The table lists the calculated band gaps of 10 crystals of space group P1, obtained with HSEsol in VASP. Before the calculations, each structure was relaxed with PBEsol. Mean atomic masses are taken from the formulas, not from the calculations.

\begin{tabular}{lrr}
\hline
crystal & band gap (eV) & mean atomic mass (u) \\
\hline
La2YScBe4O10 & 5.983 & 34 \\
V2SbAsO8 & 2.168 & 36 \\
Nb2SbAsO8 & 2.786 & 43 \\
Zn4Cd6TeSe3S6 & 1.933 & 75 \\
Zn6As2PBr3 & 1.065 & 68 \\
Al3Ga2InAs4P2 & 1.747 & 58 \\
MgZn5Hg2Te4S4 & 0.725 & 87 \\
Al12BiSb2As3P6 & 1.153 & 49 \\
Ta2SbAsO8 & 3.421 & 57 \\
Ge2SnPbSe2S2 & 0.000 & 87 \\
\hline
\end{tabular}

A larger band gap mostly goes with a lower mean atomic mass. One exception is Zn4Cd6TeSe3S6, whose band gap (1.933 eV) is larger than that of Al12BiSb2As3P6 (1.153 eV) while its mean atomic mass (75 u) is higher than that of Al12BiSb2As3P6 (49 u). For V2SbAsO8 2.168 eV, Nb2SbAsO8 2.786 eV, Ta2SbAsO8 3.421 eV, where only one element changes down a group, each step increases the band gap.